**Mean nearest-neighbour distance and density of states at the Fermi level of crystals that contain titanium**

We calculated the mean nearest-neighbour distance and density of states at the Fermi level of 11 crystals that contain titanium with PBE+D3(BJ), using the unnamed plane-wave code. The results are listed below. The column for mean atomic mass comes from the formula, not from the calculations.

| crystal | mean nearest-neighbour distance (Å) | mean atomic mass (u) | DOS at the Fermi level (states/eV per atom) |
|---|---|---|---|
| Ti2Te3Se (P3m1) | 2.6979 | 92.9 | 0.4 |
| TiWTe2S2 (P3m1) | 2.5259 | 91.8 | 0.5 |
| TiSnSe4 (P-3m1) | 2.6369 | 80.4 | 0.2 |
| ZrTiSe4 (P2/m) | 2.5850 | 75.8 | 0.2 |
| TiWSeS3 (P3m1) | 2.4349 | 67.8 | 0.3 |
| TiSnSe2S2 (P3m1) | 2.5751 | 64.8 | 0.6 |
| TiSnSe2S2 (Pm) | 2.5067 | 64.8 | 0.2 |
| TiMoSe2S2 (P-6m2) | 2.4743 | 61.0 | 0.2 |
| TiSeS (P3m1) | 2.4494 | 53.0 | 0.2 |
| TiSeS (P-3m1) | 2.4755 | 53.0 | 0.3 |
| TiPS3 (R-3) | 2.1493 | 35.0 | 0.6 |

- Ti2Te3Se has the largest mean nearest-neighbour distance in the table, 2.6979 Å, and TiPS3 has the smallest mean nearest-neighbour distance, 2.1493 Å.
- The mean atomic mass and the mean nearest-neighbour distance tend to rise together: a higher mean atomic mass usually comes with a larger mean nearest-neighbour distance.
- TiWSeS3 and TiSeS (P-3m1) go against this tendency. TiWSeS3 has the higher mean atomic mass (67.8 u against 53.0 u), yet its mean nearest-neighbour distance is smaller: 2.4349 Å against 2.4755 Å.
- The same happens with TiWTe2S2 and ZrTiSe4: TiWTe2S2 has the higher mean atomic mass, 91.8 u versus 75.8 u, while its mean nearest-neighbour distance, 2.5259 Å, is smaller than that of ZrTiSe4, 2.5850 Å.